Using CP2K 2026.2 at the PBEsol level, I obtained the band gaps for 9 crystals of space group Cm, as tabulated below. The structures used here had been relaxed beforehand with PBE+D3(BJ), a different method. Unlike the other columns, the mean atomic mass requires no calculation and is derived from the formula alone.

<table>
<tr><th>crystal</th><th>band gap (eV)</th><th>mean atomic mass (u)</th></tr>
<tr><td>NbAsS4</td><td>0.000</td><td>49.34</td></tr>
<tr><td>WMo2S6</td><td>0.783</td><td>63.12</td></tr>
<tr><td>TaNbPdS6</td><td>0.000</td><td>63.63</td></tr>
<tr><td>W2MoS6</td><td>0.830</td><td>72.89</td></tr>
<tr><td>W4Se3S5</td><td>0.808</td><td>94.38</td></tr>
<tr><td>ReMoSe4</td><td>0.000</td><td>99.67</td></tr>
<tr><td>Ta4Se7S</td><td>0.000</td><td>109.05</td></tr>
<tr><td>W4Se7S</td><td>0.796</td><td>110.02</td></tr>
<tr><td>W4Te3Se5</td><td>0.759</td><td>126.08</td></tr>
</table>

Although the band gap of WMo2S6 (0.783 eV) is close to that of W4Se7S (0.796 eV), their mean atomic masses differ markedly, at 63.12 u and 110.02 u. Sorting the crystals by band gap reveals no clear pattern in the mean atomic mass. I find a mean band gap of 0.795 eV for the 5 crystals that contain tungsten, and of 0.000 eV for all others.